The table below gathers 12 crystals of space group Cm and gives their Debye temperature, minimum optical phonon frequency, shear modulus and bulk modulus, all calculated with SevenNet-l3i5 in SevenNet.

| crystal | elastic Debye temperature (K) | min. optical phonon at Γ (cm⁻¹) | shear modulus (GPa) | bulk modulus (GPa) |
|---|---|---|---|---|
| NbW2Mo2 | 284 | 92 | 60.70 | 258.7 |
| YScGa4N6 | 473 | 122 | 58.62 | 149.8 |
| Lu2AlGaO6 | 401 | 78 | 57.27 | 115.8 |
| Mg3Pb3Se2S4 | 238 | 31 | 24.31 | 47.9 |
| SiGe3Sn2 | 234 | 65 | 22.02 | 57.8 |
| MgCuO2 | 327 | 68 | 20.50 | 102.6 |
| Zn4CdSnO6 | 261 | 46 | 20.26 | 97.5 |
| Mg3ZnSe4 | 247 | 54 | 17.34 | 46.8 |
| Cd2Hg2SeS3 | 171 | 25 | 14.33 | 50.1 |
| Ge5Te3SeS | 169 | 37 | 12.42 | 27.2 |
| Mg2Cd3Te4Se | 166 | 27 | 12.37 | 35.0 |
| CsRbGa6 | 155 | 27 | 9.51 | 28.0 |

Broadly speaking, a higher Debye temperature goes hand in hand with a higher bulk modulus in this table. Lu2AlGaO6 and NbW2Mo2 go against the tendency: Lu2AlGaO6 has the higher Debye temperature of the two (401 K against 284 K), while its bulk modulus is lower (115.8 GPa against 258.7 GPa). Taken as a group, the 3 crystals that contain gallium reach an average Debye temperature of 343 K, whereas the rest average 233 K.